## Crystals of space group P2_1 compared by formation energy and density of states near the Fermi level

VASP 6.6.1 calculations with r2SCAN give the formation energy and density of states near the Fermi level of the 13 crystals of space group P2_1 listed here. Mean atomic masses are taken from the formulas rather than computed.

| crystal | mean atomic mass (u) | formation energy (eV/atom) | DOS within 0.2 eV of the Fermi level (states/eV per atom) |
|---|---|---|---|
| MgAlPt2 | 110 | -0.947 | 0.39 |
| WMoGe2 | 106 | 0.036 | 0.62 |
| IrRuSiGe | 99 | -0.380 | 0.66 |
| CoIrSiGe | 88 | -0.275 | 0.31 |
| RuMoGe2 | 86 | -0.149 | 0.63 |
| CoPtSi2 | 78 | -0.348 | 0.37 |
| PdRuSiGe | 77 | -0.402 | 0.13 |
| NiPdSiGe | 66 | -0.265 | 0.30 |
| CoPdSi2 | 55 | -0.317 | 0.40 |
| NiPdSi2 | 55 | -0.282 | 0.27 |
| CrMoSi2 | 51 | -0.174 | 0.82 |
| CoNiSi2 | 43 | -0.457 | 0.39 |
| Al2CoNi | 43 | -0.490 | 0.73 |

The density of states near the Fermi level is highest for CrMoSi2, at 0.82 states/eV per atom, and lowest for PdRuSiGe, at 0.13 states/eV per atom. The formation energy appears unrelated to the density of states near the Fermi level within this set.

Down the group, the density of states near the Fermi level shows no steady trend: CoNiSi2 0.39 states/eV per atom, CoPdSi2 0.40 states/eV per atom, CoPtSi2 0.37 states/eV per atom. The mean density of states near the Fermi level is 0.69 states/eV per atom for the 3 crystals that contain molybdenum and 0.40 states/eV per atom for all others.